The following table gives calculated values for the volume per atom and density of 10 crystals of space group Pm that contain arsenic. The calculations were carried out in GPAW with PBE. Only the mean atomic mass is not a calculated quantity here, as it follows from the formula.

\begin{tabular}{lrrr}
\hline
crystal & mean atomic mass (u) & volume per atom (Å³) & density (g/cm³) \\
\hline
HfCoRh2Ir3As4 & 119.96 & 15.5 & 12.8 \\
TaNbMo2As4 & 95.68 & 17.2 & 9.2 \\
AlGa3Bi2As2 & 100.49 & 28.4 & 5.9 \\
Ga2In2Sb3As & 101.16 & 31.4 & 5.4 \\
In4Sb2AsP & 101.09 & 31.7 & 5.3 \\
Ga3In3SbAs5 & 87.50 & 27.6 & 5.3 \\
Ga4Sb2AsP & 78.54 & 26.1 & 5.0 \\
Al2Ga5In3As10 & 74.81 & 25.5 & 4.9 \\
Al2GaInSb2As2 & 78.98 & 28.3 & 4.6 \\
Al4Sb2AsP & 57.17 & 25.8 & 3.7 \\
\hline
\end{tabular}

In most cases, a crystal whose mean atomic mass is higher also has a density that is higher. The tendency does not hold for every pair. Compare Ga2In2Sb3As and TaNbMo2As4: Ga2In2Sb3As has the higher mean atomic mass (101.16 u against 95.68 u), while its density is lower (5.4 g/cm³ against 9.2 g/cm³). Although the atoms of Ga2In2Sb3As are heavier on average than those of TaNbMo2As4, Ga2In2Sb3As has the lower density. This follows from the volumes per atom, 31.4 Å³ for Ga2In2Sb3As and 17.2 Å³ for TaNbMo2As4. Density equals mean atomic mass divided by volume per atom, and here the larger volume outweighs the larger mass.

It should be kept in mind that such calculations cannot show whether every one of these crystals can be made, and some of them exist only on paper.